Listed below are 15 germanium-doped crystals with their maximum gap near the Fermi level, distance to the site's neighbours and change in volume per atom, all calculated with r2SCAN+rVV10 in the unnamed code.

| crystal | crystal structure | defect | max. gap near the Fermi level (eV) | mean distance to neighbours (Å) | change in volume (%) |
|---|---|---|---|---|---|
| LiNbO3 | R3c | Ge-doped, cell of 40 atoms | 1.8 | 2.243 | 3.24 |
| ZnSe | wurtzite | Ge-doped, cell of 36 atoms | 1.1 | 2.670 | 1.87 |
| Sb2S3 | Pnma | Ge-doped, cell of 40 atoms | 1.0 | 2.536 | 1.74 |
| CuCSN | R3m | Ge-doped, cell of 52 atoms | 1.5 | 1.673 | 1.13 |
| Ga3In4AsP6 | Cm | Ge-doped, cell of 28 atoms | 1.1 | 2.512 | 0.83 |
| CdAg2SiS4 | Pmn2_1 | Ge-doped, cell of 32 atoms | 1.4 | 2.222 | 0.82 |
| MgSe | zinc blende | Ge-doped, cell of 54 atoms | 1.8 | 2.698 | 0.72 |
| HgTe | zinc blende | Ge-doped, cell of 32 atoms | 0.3 | 2.866 | 0.56 |
| Al2Os | I4/mmm | Ge-doped, −1.6% biaxial strain in the (001) plane, cell of 48 atoms | 0.5 | 2.797 | -0.10 |
| ZrS2 | CdI2 type | Ge-doped, cell of 27 atoms | 0.5 | 2.822 | -0.32 |
| Sn3F8 | P2_1/c | Ge-doped, cell of 44 atoms | 3.8 | 1.809 | -1.41 |
| Sb2TeSe2 | R3m | Ge-doped, cell of 35 atoms | 0.6 | 2.849 | -1.45 |
| In2O3 | R3m | Ge-doped, cell of 35 atoms | 1.1 | 1.855 | -1.76 |
| Bi4Sb2Te8S | C2/m | Ge-doped, cell of 30 atoms | 0.5 | 3.038 | -1.89 |
| SiC2N4 | Pn-3m | Ge-doped, cell of 56 atoms | 3.0 | 1.621 | -5.56 |

Ge-doped Bi4Sb2Te8S has the largest distance to the site's neighbours in the table, at 3.038 Å, and Ge-doped SiC2N4 the smallest, at 1.621 Å. Across the table, distance to the site's neighbours mostly falls as maximum gap near the Fermi level increases, so a larger maximum gap near the Fermi level tends to mean a smaller distance to the site's neighbours. Consider Ge-doped MgSe and Ge-doped In2O3. Although the maximum gap near the Fermi level of Ge-doped MgSe is larger (1.8 eV against 1.1 eV), its distance to the site's neighbours is larger: 2.698 Å against 1.855 Å. Crystals that contain tellurium, 3 in all, reach a mean distance to the site's neighbours of 2.918 Å. The remaining ones come to 2.288 Å.